The table below lists the mean nearest-neighbour distance, band gap and density of states near the Fermi level of 9 films that contain mercury, all calculated with PBE in VASP 6.6.1.

| crystal | crystal structure | film | mean nearest-neighbour distance (Å) | band gap (eV) | DOS within 0.2 eV of the Fermi level (states/eV per atom) |
|---|---|---|---|---|---|
| Zr4CuHg(101) | P4/mmm | 12.4 Å | 2.9556 | 0.0 | 1.03 |
| HgPtPb4(100) | I422 | 7.6 Å | 2.8913 | 0.0 | 0.51 |
| LaHg(110) | CsCl type | 8.3 Å | 3.3150 | 0.0 | 1.24 |
| InCuHg2P2(001) | – | 7 Å, Hg at the surface | 2.8271 | 0.0 | 0.51 |
| ZnHgPd2(101) | – | 9 Å, Hg at the surface | 2.6463 | 0.0 | 0.29 |
| Na3In2Hg4(10-10) | – | 14 Å, In at the surface | 3.1008 | 0.0 | 0.48 |
| CdHg(11-20) | R-3m | 7.1 Å | 3.0302 | 0.0 | 0.31 |
| NaHg(001) | Cmcm | 10.7 Å | 3.1926 | 0.0 | 0.37 |
| Ni2HgSi(110) | P4/mmm | 12.1 Å | 2.4438 | 0.0 | 0.49 |

At the upper end of the range of mean nearest-neighbour distance lies LaHg(110) with 3.3150 Å, and at the lower end Ni2HgSi(110) with 2.4438 Å. For these entries, knowing the density of states near the Fermi level does not allow the mean nearest-neighbour distance to be judged in any clear way.